# Calculated elastic constant C13 and heat capacity at 300 K of crystals that contain platinum

Values of elastic constant C13 and heat capacity at 300 K for 12 crystals that contain platinum are given below. They were calculated with UPET at the PET-OMAD-S level. Mean atomic mass comes from the chemical formula, not from the calculations.

```
crystal	structure	C13 (GPa)	isobaric heat capacity at 300 K (J/(K·mol of atoms))	mean atomic mass (u)
Al2CuPt	P-6m2	93.2	23.59	78
CdPt	WC type	129.4	24.93	154
PdPt	P4/mmm	209.2	24.56	151
Cs2PtC2	P-3m1	10.3	21.84	97
K2PtC2	P-3m1	9.2	21.38	59
Ga3Pt2	P-3m1	111.8	24.58	120
HfPtRuSi2	I-4m2	129.8	22.13	106
InPt5P	P4/mmm	165.1	24.24	160
Al3Pt	P-6m2	81.8	23.41	69
TaPt	P4/mmm	166.3	24.48	188
Al3Pt2	P-3m1	94.6	23.01	94
Al3PtRhIr	P4mm	176.3	23.12	95
```

A higher mean atomic mass tends to go with a higher elastic constant C13. This is a tendency, not a strict rule. An exception: CdPt has a higher mean atomic mass than Al3PtRhIr (154 u against 95 u), yet its elastic constant C13 of 129.4 GPa is lower than the 176.3 GPa of Al3PtRhIr.

Of all crystals listed, PdPt has the highest elastic constant C13 (209.2 GPa) and K2PtC2 the lowest (9.2 GPa). With 94 u and 95 u, the mean atomic masses of Al3Pt2 and Al3PtRhIr nearly match. Their elastic constants C13, 94.6 GPa and 176.3 GPa, do not.